# Crystals that contain antimony compared by density, mean nearest-neighbour distance and formation energy

Using the unnamed code and PBE, I worked out the density, mean nearest-neighbour distance and formation energy of 9 crystals that contain antimony. The results are gathered in the table. No calculation lies behind the mean atomic mass. The formula fixes it.

| crystal | structure | density (g/cm³) | mean nearest-neighbour distance (Å) | mean atomic mass (u) | formation energy (eV/atom) |
|---|---|---|---|---|---|
| BaMnPbSb | Imm2 | 6.80 | 3.0759 | 130.31 | -0.30 |
| Ag4PbSb2 | R-3m | 8.87 | 2.9365 | 126.03 | 0.03 |
| AlGaIn2Sb4 | P3m1 | 5.08 | 2.7562 | 101.67 | -0.12 |
| Pt4BiSb7 | R3 | 10.69 | 2.7156 | 153.47 | -0.43 |
| InSbTeS2 | Imm2 | 4.13 | 2.5886 | 85.66 | -0.15 |
| SrLiSbS3 | P2_1/c | 3.46 | 2.5832 | 52.08 | -1.19 |
| Al2Ga3SbAs4 | Imm2 | 4.57 | 2.5134 | 68.46 | -0.33 |
| Ga6SbAs3P2 | Cm | 4.83 | 2.4584 | 68.90 | -0.32 |
| CoSb2O4 | P4_2/mbc | 5.49 | 2.0018 | 52.35 | -1.08 |

Of all the crystals in the table, Pt4BiSb7 has the highest density, 10.69 g/cm³. The lowest density, 3.46 g/cm³, belongs to SrLiSbS3. The mean atomic mass and the density largely move in step: the higher the one, the higher the other, as a rule.

The tendency does not hold for InSbTeS2 compared with CoSb2O4. Although the mean atomic mass of InSbTeS2 is higher (85.66 u against 52.35 u), its density, 4.13 g/cm³, is lower than the 5.49 g/cm³ of CoSb2O4. It may seem surprising that InSbTeS2, with its heavier atoms, is the less dense of the two. The explanation is the space each atom occupies, 34.468 Å³ for InSbTeS2 against 15.846 Å³ for CoSb2O4. Because density is mean atomic mass over volume per atom, the larger volume outweighs the heavier mass.